Using PET-OMat-S in UPET, volume per atom and density were calculated for 6 crystals that contain niobium, and the table gives the results. The mean atomic mass needs no calculation of the crystal, since the formula fixes it. As with any calculation of this kind, there is no indication of whether all these crystals can be made. Some exist only on paper.

```
crystal     structure  volume per atom (Å³)  density (g/cm³)  mean atomic mass (u)
NbNO           P2_1/c                11.119             6.12                  41.0
K3TaNb2O9        P4mm                13.473             5.16                  41.9
Sr2NbFeO6      P4/mmm                13.154             5.30                  42.0
TiNbN2          P-3m1                10.549             6.64                  42.2
ZrTi2Nb2N5       Imm2                10.723             6.86                  44.3
Ba2ScNbO6        Amm2                14.716             5.74                  50.9
```

In most cases, the volume per atom is smaller where the density is higher. ZrTi2Nb2N5 runs against this: its density is higher than that of TiNbN2 (6.86 g/cm³ against 6.64 g/cm³), yet its volume per atom, 10.723 Å³, is larger than the 10.549 Å³ of TiNbN2. Why is ZrTi2Nb2N5 denser than TiNbN2 despite its larger volume per atom? Its mean atomic mass is 44.3 u, against 42.2 u for TiNbN2, and since density is mean atomic mass over volume per atom, this difference in mass is the reason. Looking at the volume per atom alone, the range runs from 10.549 Å³ for TiNbN2 to 14.716 Å³ for Ba2ScNbO6. A mean volume per atom of 10.797 Å³ belongs to the 3 crystals that contain nitrogen. For the remaining crystals it is 13.781 Å³.